### Computed work function and density of states near the Fermi level across sheets that contain sulfur

Here are calculated values for 12 sheets that contain sulfur, covering work function and density of states near the Fermi level, obtained with rev-vdW-DF2 using VASP. These calculations start from structures that had already been relaxed with PBE+D3(BJ).

| crystal | form | work function (eV) | DOS within 0.2 eV of the Fermi level (states/eV per atom) |
|---|---|---|---|
| NbS2 | 4 layers | 6.32 | 0.853 |
| ScNbS4 | 2 layers | 6.27 | 0.117 |
| VS2 | 4 layers | 6.21 | 0.511 |
| TaMoS4 | 2 layers | 6.18 | 0.451 |
| NbWS4 | 2 layers | 6.12 | 0.477 |
| NbWSeS3 | 2 layers | 6.11 | 0.565 |
| NbWMoS6 | 2 layers | 6.09 | 0.388 |
| NbVSnS6 | 2 layers | 6.02 | 0.443 |
| TaNbPdS6 | 2 layers | 5.71 | 0.164 |
| Cr2MoS6 | single layer | 5.67 | 0.597 |
| TaS2 | 4 layers | 5.31 | 0.490 |
| ReMoS4 | 2 layers | 4.64 | 0.464 |

Of all the entries, NbS2 shows the largest work function (6.32 eV) and ReMoS4 the smallest (4.64 eV). Sorting by work function tells little about the density of states near the Fermi level here, as the two do not appear to be related.

Despite a very similar work function, 6.32 eV and 6.27 eV, the density of states near the Fermi level of NbS2 (0.853 states/eV per atom) is clearly different from that of ScNbS4 (0.117 states/eV per atom). The 7 crystals that contain niobium have a mean work function of 6.09 eV, against 5.60 eV for the rest.